### Table of distance to the site's neighbours and change in volume per atom for point defects in crystals that contain silicon

We calculate the distance to the site's neighbours and change in volume per atom of 10 point defects in crystals that contain silicon with MACE-MPA-0, using MACE, and collect the results in the table below.

```
crystal,crystal structure,defect,mean distance to neighbours (Å),change in volume (%)
SiO2,P3_121,8.33% Al,1.75,5.335
MoSi7C8,R3m,3.57% Ga,2.00,0.354
SiC,R3m,3.57% In,2.11,1.693
Si3Ge3N8,R-3m,"In-doped, cell of 28 atoms",2.14,3.273
FeSi,P2_13,12.5% Co,2.52,-0.380
BaSrSi4,P-3m1,"In-doped, cell of 24 atoms",2.62,2.829
RuSi,P2_13,"Co-doped, cell of 32 atoms",2.66,-1.040
SiGe,Cm,5.56% Bi,2.68,1.898
TiSi2,Fddd,"25% Sb, +2.4% biaxial strain in the (001) plane",2.77,5.685
HfTi3Si8,Amm2,"Ge-doped, cell of 36 atoms",2.83,0.491
```

The change in volume per atom ranges from -1.040 % for Co-doped RuSi up to 5.685 % for TiSi2 with 25% Sb. In this table the distance to the site's neighbours does not follow the change in volume per atom in any clear way.